Longitudinal speed of sound and shear modulus of crystals of space group Imma

Here we look at 13 crystals of space group Imma. For each one, PBEsol calculations in VASP gave the longitudinal speed of sound and shear modulus shown in the table.

```
crystal   longitudinal speed of sound (km/s)  shear modulus (GPa)
AlInO3                                   7.3                105.4
Y2HfTiO7                                 7.1                102.4
LaGaO3                                   6.1                 71.8
MgScGaO4                                 7.7                 71.4
MgGaInO4                                 6.6                 67.1
BaPbO3                                   4.5                 40.1
SnSO                                     4.8                 37.6
AlGaH6                                   6.4                 30.0
Ca3SiS                                   5.4                 17.3
WSnTe4                                   2.4                 14.3
K2Li2TeS                                 3.8                 13.7
CsSnI2Br                                 2.6                  8.8
Li2HSeCl                                 2.9                  3.5
```

As a rule, the higher the shear modulus, the higher the longitudinal speed of sound, though not without exceptions. MgScGaO4 and Y2HfTiO7 break the rule: Y2HfTiO7 has a higher shear modulus (102.4 GPa against 71.4 GPa) and still a lower longitudinal speed of sound (7.1 km/s against 7.7 km/s). Likewise, LaGaO3 has a higher shear modulus than MgGaInO4 (71.8 GPa and 67.1 GPa), while its longitudinal speed of sound is lower (6.1 km/s and 6.6 km/s). The 3 crystals that contain tin have a mean longitudinal speed of sound of 3.3 km/s, the others one of 5.8 km/s.